**Crystals of space group Imma: calculated minimum direct gaps**

The following values of minimum direct gaps for 6 crystals of space group Imma are calculated, not measured. The calculations used r2SCAN as implemented in GPAW. Before these calculations, the structures had been relaxed using PBEsol. No calculation is needed for the mean atomic mass, which is determined by the formula.

```
crystal   mean atomic mass (u)  minimum direct gap (eV)
Si2Ge                       43                      1.2
MgGaInO4                    39                      2.9
MgAlInO4                    33                      3.4
YAlO3                       33                      5.0
MgScGaO4                    29                      4.1
MgAlGaO4                    26                      4.8
```

The minimum direct gap and the mean atomic mass tend to move in opposite directions across the table. The tendency does not hold for YAlO3 and MgScGaO4. Although YAlO3 has a higher mean atomic mass (33 u, against 29 u for MgScGaO4), its minimum direct gap of 5.0 eV is larger than the 4.1 eV of MgScGaO4. Averaged over the 3 crystals that contain aluminium, the minimum direct gap is 4.4 eV, compared with 2.7 eV for the others. The minimum direct gap ranges from 1.2 eV for Si2Ge to 5.0 eV for YAlO3. Some of the crystals here exist only on paper, and calculations of this sort cannot show which of them can be made.